### Point defects in crystals that contain nitrogen compared by change in volume per atom, distance to the site's neighbours and density of states near the Fermi level

The table lists the change in volume per atom, distance to the site's neighbours and density of states near the Fermi level of 13 point defects in crystals that contain nitrogen, calculated with r2SCAN in VASP.

| crystal | crystal structure | defect | change in volume (%) | mean distance to neighbours (Å) | DOS within 0.4 eV of the Fermi level (states/eV per atom) |
|---|---|---|---|---|---|
| ZrHfN2 | P-6m2 | V-doped, cell of 36 atoms | -1.409 | 2.23 | 0.27 |
| Zr2TaNbN4 | Pmm2 | 12.5% Sc | -0.376 | 2.28 | 0.33 |
| ZrHf2TiN4 | P2/m | 25% O | 1.003 | 2.34 | 0.34 |
| ZrTiCN | R3m | Sn-doped, cell of 28 atoms | 0.223 | 2.28 | 0.30 |
| WMoN2 | P3m1 | 4.17% S | 1.777 | 2.33 | 0.39 |
| GaIn3AsN3 | Pm | 16.7% Cd | -0.927 | 2.23 | 0.09 |
| HfTi2CN2 | P3m1 | 12.5% V | -0.820 | 2.16 | 0.37 |
| VCrWN3 | P3m1 | 16.7% C | 0.214 | 2.10 | 0.51 |
| Hf4CN3 | Cmmm | 12.5% Zr | 0.645 | 2.30 | 0.25 |
| TaVWN3 | P-6 | 25% Nb | -0.018 | 2.15 | 0.53 |
| ZrN | NiAs type | 5.56% P | 2.889 | 2.44 | 0.26 |
| AlBSbN | R3m | 14.3% Zn | 0.460 | 2.22 | 0.09 |
| HfTiCN | R3m | 14.3% O | 0.229 | 2.29 | 0.29 |

Of all the entries, ZrN with 5.56% P has the largest distance to the site's neighbours, at 2.44 Å. The smallest is that of VCrWN3 with 16.7% C, at 2.10 Å. The distance to the site's neighbours and the change in volume per atom tend to rise together.

V-doped ZrHfN2 and VCrWN3 with 16.7% C go against this: V-doped ZrHfN2 has the larger distance to the site's neighbours (2.23 Å against 2.10 Å), yet its change in volume per atom is smaller (-1.409 % against 0.214 %). Likewise, Zr2TaNbN4 with 12.5% Sc and AlBSbN with 14.3% Zn do not follow the pattern. Zr2TaNbN4 with 12.5% Sc has the larger distance to the site's neighbours, 2.28 Å against 2.22 Å. Its change in volume per atom, however, is smaller than the one obtained for AlBSbN with 14.3% Zn: -0.376 % compared with 0.460 %. Compare V-doped ZrHfN2 and AlBSbN with 14.3% Zn: the distance to the site's neighbours is 2.23 Å and 2.22 Å, practically the same, but the change in volume per atom is -1.409 % and 0.460 %. The 5 crystals that contain zirconium have a mean distance to the site's neighbours of 2.31 Å. The others average 2.22 Å.